We calculated the volume per atom, maximum zone-centre phonon frequency without LO shift and Young's modulus of 9 crystals of space group R-3m that contain copper with PET-OMat-S in UPET 0.3.1, and the results are listed below.

| crystal | volume per atom (Å³) | max. phonon at Γ, no LO shift (cm⁻¹) | Young's modulus (GPa) |
|---|---|---|---|
| Cu4GeTe5 | 21.622 | 154.0 | 63.7 |
| Cu3Pt2 | 13.601 | 247.3 | 181.5 |
| Co3Cu4 | 11.373 | 265.1 | 175.8 |
| Al2Cu5Ag | 13.221 | 266.8 | 85.3 |
| FeCu | 11.705 | 268.9 | 113.2 |
| AlGaCu | 16.191 | 271.5 | 76.1 |
| CoNi2Cu2 | 11.151 | 282.9 | 194.8 |
| Al2NiCu5 | 12.202 | 298.6 | 91.6 |
| AlCoCu2 | 12.391 | 318.9 | 126.3 |

If you sort the crystals by volume per atom, the Young's modulus generally falls as you go, if not at every single step. Cu3Pt2 goes against this: its volume per atom is larger than that of FeCu (13.601 Å³ against 11.705 Å³), yet its Young's modulus is higher (181.5 GPa against 113.2 GPa). The Young's modulus ranges from 63.7 GPa for Cu4GeTe5 up to 194.8 GPa for CoNi2Cu2. If we split the table, the 3 crystals that contain cobalt come to a mean Young's modulus of 165.6 GPa, against 101.9 GPa for all others.